**Results for films with (10-10) faces (ionisation energy, electron affinity, surface energy and mean nearest-neighbour distance)**

I calculated the ionisation energy, electron affinity, surface energy and mean nearest-neighbour distance of 13 films with (10-10) faces with PBEsol, using VASP, and the values are collected in the table below.

| crystal | crystal structure | film | ionisation energy (eV) | electron affinity (eV) | surface energy (J/m²) | mean nearest-neighbour distance (Å) |
|---|---|---|---|---|---|---|
| InN(10-10) | wurtzite | 9.2 Å | 5.19 | 4.9 | 1.3 | 2.0943 |
| AlAs(10-10) | wurtzite | 13.9 Å | 5.36 | 4.0 | 0.7 | 2.4317 |
| AlIn5N6(10-10) | P31m | 5.2 Å | 5.07 | 4.7 | 1.6 | 2.0129 |
| AgCl(10-10) | wurtzite | 7.3 Å | 6.16 | 4.8 | 0.1 | 2.4778 |
| InP(10-10) | wurtzite | 14.4 Å | 5.14 | 4.2 | 0.6 | 2.5149 |
| Pb3Te2Se(10-10) | P-3m1 | 15.5 Å | 4.56 | 4.0 | 0.4 | 3.0161 |
| GaSiO3(10-10) | P-31m | 8.1 Å | 7.43 | 4.4 | 1.3 | 1.7388 |
| GaInO3(10-10) | P6_3/mmc | 8.6 Å | 6.16 | 5.0 | 1.0 | 1.9671 |
| Sr4Se3S(10-10) | R-3m | 5.0 Å | 3.47 | 3.4 | 0.8 | 2.8954 |
| Sn3Te2Se(10-10) | P-3m1 | 15.1 Å | 4.28 | 4.2 | 0.4 | 2.9427 |
| GaInS3(10-10) | R32 | 5.5 Å | 6.37 | 4.4 | 0.2 | 2.2969 |
| LiSbTe2(10-10) | P-3m1 | 14.8 Å | 4.96 | 4.2 | 0.3 | 2.8892 |
| ZnSe(10-10) | P6_3mc | 10.4 Å | 5.56 | 4.1 | 0.5 | 2.3803 |

Where the electron affinity is larger, the mean nearest-neighbour distance is mostly smaller. Compare Sn3Te2Se(10-10) with AlAs(10-10). The electron affinity of Sn3Te2Se(10-10) is 4.2 eV, that of AlAs(10-10) 4.0 eV, but the mean nearest-neighbour distance of Sn3Te2Se(10-10), 2.9427 Å, is larger than that of AlAs(10-10), 2.4317 Å.

GaInO3(10-10) comes out on top in electron affinity at 5.0 eV, while Sr4Se3S(10-10) sits at the bottom with 3.4 eV. If I take only the 4 crystals that contain selenium, the electron affinity averages 3.9 eV. The others average 4.5 eV.